Table of maximum gap near the Fermi level and maximum shift of a host atom for titanium interstitials

I calculated maximum gap near the Fermi level and maximum shift of a host atom for 9 titanium interstitials with PBEsol, using VASP 6.6.1. The results are collected in the table below.

```
crystal     crystal structure                             defect  max. gap near the Fermi level (eV)  max. shift of a host atom (Å)
ZrHf2TiO8                 I-4  Ti interstitial, cell of 25 atoms                                 2.3                          0.222
CaTi4P6O24                R-3  Ti interstitial, cell of 36 atoms                                 3.0                          0.441
Zr3TiO8                 I-42m  Ti interstitial, cell of 25 atoms                                 2.2                          0.241
Ta2O5                    Cmmm  Ti interstitial, cell of 29 atoms                                 2.2                          1.352
ZrTiPb2O6                Pmm2  Ti interstitial, cell of 31 atoms                                 1.6                          0.915
ZrTi2GeO8                  Cm  Ti interstitial, cell of 37 atoms                                 1.7                          0.696
Zr2HfTiO8                 I-4  Ti interstitial, cell of 25 atoms                                 2.2                          0.222
TiSn3S8                  R-3m  Ti interstitial, cell of 25 atoms                                 0.4                          0.278
MgTi2P2O10             P2_1/c  Ti interstitial, cell of 31 atoms                                 2.5                          0.310
```

The maximum gap near the Fermi level and the maximum shift of a host atom do not appear to be related in any clear way here. Of all the crystals, the Ti interstitial in CaTi4P6O24 has the largest maximum gap near the Fermi level, at 3.0 eV, and the Ti interstitial in TiSn3S8 has the smallest, at 0.4 eV.